Here are 8 crystals of space group I4/m that contain oxygen, each with its band gap, lattice parameter c and density as calculated by LDA. The calculations were run in SIESTA 5.4.2.

```
crystal    band gap (eV)  c (Å)  density (g/cm³)
Ca2VSbO6            0.00   7.94            5.033
Sr2ZrNbO6           0.00   8.17            5.794
Sr2HfSnO6           4.21   8.19            7.241
Ca2VBiO6            0.72   8.20            5.740
ZrSnPb2O6           2.21   8.28            8.844
TaSn2SbO6           0.51   8.43            7.627
Sr2SnPbO6           0.82   8.48            7.209
Ba2TaBiO6           2.67   8.62            8.276
```

The highest density belongs to ZrSnPb2O6 (8.844 g/cm³), while Ca2VSbO6 has the lowest (5.033 g/cm³). As a rule of thumb, the lattice parameter c follows the density here. A crystal whose density is higher mostly has a lattice parameter c that is larger. One exception is ZrSnPb2O6. Its density of 8.844 g/cm³ is higher than the 7.209 g/cm³ of Sr2SnPbO6, but its lattice parameter c, at 8.28 Å, is smaller than that of Sr2SnPbO6, at 8.48 Å.

It is known that LDA gives slightly too small volumes, and hence slightly too high densities. Calculations of this kind do not show whether all of these crystals can actually be made, and some of them exist only on paper.